Elastic constant C11, Young's modulus, density and mean nearest-neighbour distance of crystals of space group I4/mmm: calculated values

For 15 crystals of space group I4/mmm, the elastic constant C11, Young's modulus, density and mean nearest-neighbour distance were computed with r2SCAN in the unnamed plane-wave code, and the results appear in the table.

\begin{tabular}{lrrrr}
\hline
crystal & C11 (GPa) & Young's modulus (GPa) & density (g/cm³) & mean nearest-neighbour distance (Å) \\
\hline
Ca2Sb & 69 & 70 & 3.5 & 3.20 \\
La2Sb & 88 & 81 & 6.7 & 3.33 \\
BaCu2S2 & 140 & 84 & 5.7 & 2.57 \\
Sc2Zn4FeGe2 & 152 & 130 & 6.0 & 2.60 \\
Zn2AlCu5 & 179 & 129 & 8.1 & 2.56 \\
Al2Co & 190 & 183 & 5.0 & 2.48 \\
NiCu2Pt & 245 & 158 & 12.9 & 2.58 \\
Al4Co2AgRu & 312 & 257 & 7.0 & 2.48 \\
CuPt8 & 375 & 216 & 20.1 & 2.71 \\
ZrPt8 & 379 & 230 & 19.4 & 2.80 \\
LiPt8 & 380 & 248 & 19.5 & 2.70 \\
Hf2Nb2C3 & 401 & 326 & 10.3 & 2.22 \\
Sc3In2N5 & 404 & 326 & 6.1 & 2.25 \\
HfTi2N3 & 539 & 445 & 8.5 & 2.10 \\
HfTa3C4 & 688 & 547 & 14.0 & 2.25 \\
\hline
\end{tabular}

- Among these crystals, HfTa3C4 had the highest elastic constant C11, at 688 GPa, and Ca2Sb the lowest, at 69 GPa.
- The Young's modulus and the elastic constant C11 tended to go up together in this table.
- One exception was Al4Co2AgRu compared with ZrPt8. Its Young's modulus was higher, at 257 GPa versus 230 GPa, but its elastic constant C11, at 312 GPa, was lower than the 379 GPa of ZrPt8.
- The 3 crystals that contain hafnium had a mean elastic constant C11 of 543 GPa, the rest one of 243 GPa.